# Effective electron mass and mean nearest-neighbour distance of crystals of space group Cmmm

The table below collects the effective electron mass and mean nearest-neighbour distance for 9 crystals of space group Cmmm, computed with PBEsol in VASP 6.6.1. The mean atomic mass column isn't a calculated result, since it simply follows from the formula.

```
crystal      mean atomic mass (u)  electron mass (mₑ)  mean nearest-neighbour distance (Å)
MgBeC4                      13.56               0.390                                1.491
MoTe2O9                     41.26               0.362                                1.900
NaLiTa2O6                   48.78               0.422                                2.068
ZnCd3F8                     46.22               0.420                                2.115
Ba2SrTi3O9                  43.32               0.557                                2.131
Ba3HfSn2O9                  64.79               0.283                                2.237
Mg3ZnS2O2                   29.30               0.352                                2.239
SrBrCl                      67.66               0.389                                2.918
Cs2Ba2BrCl5                 79.76               0.454                                3.099
```

As a rough rule in this table, a larger mean nearest-neighbour distance goes along with a higher mean atomic mass, with some exceptions. Take Mg3ZnS2O2 and NaLiTa2O6, though. The mean nearest-neighbour distance of Mg3ZnS2O2 is larger, 2.239 Å to 2.068 Å, but its mean atomic mass, at 29.30 u, is lower than the 48.78 u of NaLiTa2O6.